# The band gap, surface energy and density of states near the Fermi level of films that contain indium

Using VASP and the PBEsol method, we computed the band gap, surface energy and density of states near the Fermi level for 14 films that contain indium, and the table gathers them in one place.

<table>
<tr><th>crystal</th><th>crystal structure</th><th>film</th><th>band gap (eV)</th><th>surface energy (J/m²)</th><th>DOS within 0.2 eV of the Fermi level (states/eV per atom)</th></tr>
<tr><td>InBSbN(11-20)</td><td>R3m</td><td>9.0 Å</td><td>0.0</td><td>0.579</td><td>0.286</td></tr>
<tr><td>LaInPt(10-10)</td><td>P-62m</td><td>6.6 Å</td><td>0.0</td><td>1.217</td><td>0.823</td></tr>
<tr><td>In4AuPdSb4(010)</td><td>C222</td><td>17.7 Å</td><td>0.0</td><td>0.410</td><td>0.439</td></tr>
<tr><td>InPtSn(010)</td><td>Pmmn</td><td>9.1 Å</td><td>0.0</td><td>0.916</td><td>0.436</td></tr>
<tr><td>Al3InAs4(100)</td><td>I4/mmm</td><td>10.7 Å</td><td>0.0</td><td>0.407</td><td>0.483</td></tr>
<tr><td>Ga4In(100)</td><td>P4/nbm</td><td>11.4 Å</td><td>0.0</td><td>0.684</td><td>0.426</td></tr>
<tr><td>InAg2IN2(100)</td><td>I-4m2</td><td>6.4 Å</td><td>0.0</td><td>0.648</td><td>0.468</td></tr>
<tr><td>LiInCuAu(110)</td><td>F-43m</td><td>4.4 Å</td><td>0.0</td><td>0.865</td><td>0.543</td></tr>
<tr><td>In2Ni3Sb2(001)</td><td>C2/m</td><td>14.9 Å</td><td>0.0</td><td>0.783</td><td>0.390</td></tr>
<tr><td>InCuO2(11-20)</td><td>P3m1</td><td>5.1 Å</td><td>0.0</td><td>0.753</td><td>0.552</td></tr>
<tr><td>Ga2InSb2As(100)</td><td>I-4m2</td><td>11.0 Å</td><td>0.0</td><td>0.291</td><td>0.389</td></tr>
<tr><td>In4Cu(110)</td><td>Ccce</td><td>5.4 Å</td><td>0.0</td><td>0.532</td><td>0.532</td></tr>
<tr><td>Ga3InC3(11-20)</td><td>P-6m2</td><td>8.6 Å</td><td>0.0</td><td>1.458</td><td>0.282</td></tr>
<tr><td>InPt2As(100)</td><td>Pmn2_1</td><td>7.4 Å</td><td>0.0</td><td>1.174</td><td>0.380</td></tr>
</table>

The surface energy ranges from 0.291 J/m² for Ga2InSb2As(100) up to 1.458 J/m² for Ga3InC3(11-20). Knowing the surface energy of a crystal here tells us little about its density of states near the Fermi level. On average, the surface energy is 1.102 J/m² for the 3 crystals that contain platinum and 0.674 J/m² for the remaining ones.